**Crystals of space group P6_3mc: bulk modulus, Poisson's ratio, Debye temperature and shear modulus**

Calculations with PET-OMAD-S in UPET gave the bulk modulus, Poisson's ratio, Debye temperature and shear modulus of 14 crystals of space group P6_3mc. The table shows the results.

| crystal | bulk modulus (GPa) | Poisson's ratio | elastic Debye temperature (K) | shear modulus (GPa) |
|---|---|---|---|---|
| SiC | 212.8 | 0.1761 | 1112 | 176 |
| TiAlWC | 170.6 | 0.2253 | 512 | 115 |
| WSiC2 | 225.1 | 0.3461 | 446 | 77 |
| TaGaC2 | 165.1 | 0.3391 | 372 | 60 |
| Mg2Pt3O8 | 135.1 | 0.3112 | 386 | 58 |
| VGaC2 | 163.6 | 0.3452 | 489 | 56 |
| Mg2Pd3O8 | 131.0 | 0.3229 | 454 | 53 |
| LaCdGe | 63.1 | 0.2549 | 257 | 37 |
| ZnHgS2 | 65.3 | 0.3430 | 229 | 23 |
| NaCdP | 31.7 | 0.2538 | 255 | 19 |
| CsSnP | 30.5 | 0.2653 | 195 | 17 |
| HgZnTe2 | 43.6 | 0.3463 | 156 | 15 |
| HgCdTe2 | 38.7 | 0.3790 | 126 | 10 |
| Na2LiSb | 19.1 | 0.3603 | 164 | 6 |

WSiC2 has the highest bulk modulus in the table, 225.1 GPa. Na2LiSb has the lowest, 19.1 GPa. Crystals with a higher shear modulus mostly have a higher bulk modulus as well. An exception is NaCdP. Its shear modulus of 19 GPa is higher than the 15 GPa of HgZnTe2. Its bulk modulus of 31.7 GPa is lower than the 43.6 GPa of HgZnTe2.